Here 16 films with (100) faces are compared by their minimum direct gap, ionisation energy, mean nearest-neighbour distance and electron affinity, each value calculated with PBE as implemented in VASP.

\begin{tabular}{lrrrrrr}
\hline
crystal & crystal structure & film & minimum direct gap (eV) & ionisation energy (eV) & mean nearest-neighbour distance (Å) & electron affinity (eV) \\
\hline
Sc4InN5(100) & I4/m & 7.2 Å & 1.621 & 3.889 & 2.12 & 2.27 \\
BaLaGaO4(100) & I4mm & 6.0 Å & 1.456 & 3.926 & 2.10 & 2.73 \\
Na2TeO3(100) & Pma2 & 5.3 Å & 3.020 & 4.027 & 2.10 & 1.34 \\
Na4ZrCO6(100) & C2 & 4.7 Å & 2.671 & 4.138 & 1.83 & 1.71 \\
Li3Be5Ag2As5(100) & – & 9 Å, Ag at the surface & 0.465 & 4.470 & 2.36 & 4.00 \\
Sc2GeTe2Se2(100) & Imm2 & 8.5 Å & 0.637 & 4.632 & 2.68 & 4.08 \\
Li2CN2(100) & I4/mmm & 5.6 Å & 3.432 & 4.860 & 1.55 & 1.52 \\
In5Sb2As3(100) & Imm2 & 4.5 Å & 1.423 & 4.981 & 2.67 & 3.71 \\
Ga2SbP(100) & Pmn2\_1 & 8.3 Å & 1.575 & 5.087 & 2.43 & 3.83 \\
Al2SeS(100) & Pmn2\_1 & 9.4 Å & 1.296 & 5.183 & 2.31 & 4.13 \\
Al2Ga3As3P2(100) & Imm2 & 4.0 Å & 1.885 & 5.528 & 2.35 & 3.64 \\
Zn4CdSe4S(100) & Imm2 & 4.1 Å & 2.320 & 5.867 & 2.38 & 3.55 \\
In4SeS5(100) & C2 & 14.6 Å & 0.514 & 5.955 & 2.57 & 5.44 \\
LuTiClO3(100) & C2/m & 4.8 Å & 2.709 & 6.738 & 2.04 & 4.22 \\
ZnSnO3(100) & C2/m & 10.4 Å & 1.643 & 6.744 & 2.01 & 5.16 \\
NbAlO4(100) & C2/m & 17.5 Å & 3.285 & 7.601 & 1.87 & 4.41 \\
\hline
\end{tabular}

The mean nearest-neighbour distance ranges from 1.55 Å for Li2CN2(100) up to 2.68 Å for Sc2GeTe2Se2(100). Mean nearest-neighbour distance and minimum direct gap tend to move in opposite directions here, a larger mean nearest-neighbour distance mostly coming with a smaller minimum direct gap. Against the tendency, Zn4CdSe4S(100) combines a larger mean nearest-neighbour distance than BaLaGaO4(100) (2.38 Å against 2.10 Å) with a minimum direct gap that is larger (2.320 eV against 1.456 eV). For Sc4InN5(100) the mean nearest-neighbour distance is 2.12 Å, for Na2TeO3(100) it is 2.10 Å, nearly equal. Their minimum direct gap, however, is 1.621 eV and 3.020 eV respectively.